**Table of shear modulus, bulk modulus and formation energy for crystals that contain nitrogen**

We calculated the shear modulus, bulk modulus and formation energy of 9 crystals that contain nitrogen with MACE-MPA-0, using MACE. The table collects the results.

| crystal | structure | shear modulus (GPa) | bulk modulus (GPa) | formation energy (eV/atom) |
|---|---|---|---|---|
| ZrNbWN3 | I4mm | 106.55 | 335 | −0.95 |
| CrBeN2 | P6_3/mmc | 98.33 | 278 | −0.48 |
| ZrHf3N4 | Imm2 | 149.77 | 260 | −1.76 |
| ZrHfCN | P-6m2 | 134.09 | 237 | −1.27 |
| ZrTaN2 | P-6 | 92.01 | 222 | −1.23 |
| Zr3CN | R32 | 94.53 | 186 | −1.11 |
| TaGaN2 | P3m1 | 50.47 | 171 | −0.47 |
| YSc2In2N5 | Cm | 105.74 | 165 | −1.00 |
| ScSn3N4 | Pm-3m | 44.85 | 112 | 0.04 |

The formation energy ranges from −1.76 eV/atom for ZrHf3N4 up to 0.04 eV/atom for ScSn3N4. Crystals with a higher formation energy mostly have a lower shear modulus.

ZrNbWN3 and ZrTaN2 go against this. ZrNbWN3 has the higher formation energy, −0.95 eV/atom to −1.23 eV/atom, while its shear modulus of 106.55 GPa is higher than the 92.01 GPa of ZrTaN2. Split the table: 5 crystals contain zirconium. Their mean formation energy is −1.26 eV/atom, against −0.48 eV/atom for the rest.